The density of states near the Fermi level and degree of spin polarisation near the Fermi level of crystals of space group P2/m

For each of 9 crystals of space group P2/m, the table gives the density of states near the Fermi level and degree of spin polarisation near the Fermi level, computed with PBEsol using the VASP 6.6.1 code.

| crystal | DOS within 0.2 eV of the Fermi level (states/eV per atom) | degree of spin polarisation (%) |
|---|---|---|
| MnWB8 | 0.15 | 16.7 |
| CoNiPd2O4 | 0.53 | 47.7 |
| HfNb2VN4 | 0.54 | 12.7 |
| MnFePd3Pt3 | 0.79 | 2.3 |
| Mn3WSb4 | 0.87 | 29.2 |
| FeCo5 | 1.04 | 66.1 |
| Co3Ni4Pt | 1.06 | 70.8 |
| FeNi2Pt | 1.06 | 63.5 |
| Co2Cu | 1.13 | 71.5 |

A higher density of states near the Fermi level tends to go with a higher degree of spin polarisation near the Fermi level in this table. One pair that breaks the pattern is MnFePd3Pt3 and MnWB8. Although MnFePd3Pt3 has a higher density of states near the Fermi level (0.79 states/eV per atom, compared with 0.15 states/eV per atom for MnWB8), its degree of spin polarisation near the Fermi level is lower (2.3 %, compared with 16.7 %).